### The Debye temperature and density of some crystals with the zinc-blende structure

Below are 14 crystals with the zinc-blende structure. Their Debye temperature and density come from calculations with MACE-MPA-0 in MACE.

| crystal | elastic Debye temperature (K) | density (g/cm³) |
|---|---|---|
| HgO | 94.5 | 9.600 |
| InBi | 132.7 | 6.858 |
| CuI | 172.1 | 5.615 |
| ZnTe | 209.7 | 5.365 |
| CdSe | 165.8 | 5.245 |
| GaAs | 295.5 | 5.083 |
| ZnSe | 264.7 | 5.048 |
| CuBr | 179.6 | 5.021 |
| AlSb | 263.6 | 4.128 |
| AlAs | 364.1 | 3.620 |
| ScN | 478.9 | 3.324 |
| AlN | 907.5 | 3.178 |
| SiC | 1064.5 | 3.155 |
| AlP | 529.0 | 2.327 |

Crystals with a higher Debye temperature mostly have a lower density. This is a trend, not a strict rule. GaAs and CuBr go against this trend. The Debye temperature of GaAs is higher (295.5 K against 179.6 K). But its density is higher (5.083 g/cm³ against 5.021 g/cm³).